### Calculated band gaps of crystals of space group C2

For 7 crystals of space group C2, the band gaps were calculated with optB88-vdW using CP2K 2026.2, and the results are collected below. The geometries come from a prior relaxation with PBEsol. Mean atomic masses follow directly from the formulas and are not calculation results.

| crystal | band gap (eV) | mean atomic mass (u) |
|---|---|---|
| Li6HS2Cl | 3.52 | 14.2 |
| Li6HS2Br | 3.43 | 18.7 |
| Li6HS2I | 3.35 | 23.4 |
| Sc2Al2GaInN6 | 1.84 | 34.4 |
| BiSbS3 | 0.78 | 85.4 |
| Nb2ZnCdS7 | 0.69 | 53.5 |
| Ta3Si2Ge4 | 0.00 | 98.8 |

The mean atomic mass is usually lower where the band gap is larger. BiSbS3 runs against this trend: its band gap is larger than that of Nb2ZnCdS7 (0.78 eV against 0.69 eV), yet its mean atomic mass is higher (85.4 u against 53.5 u).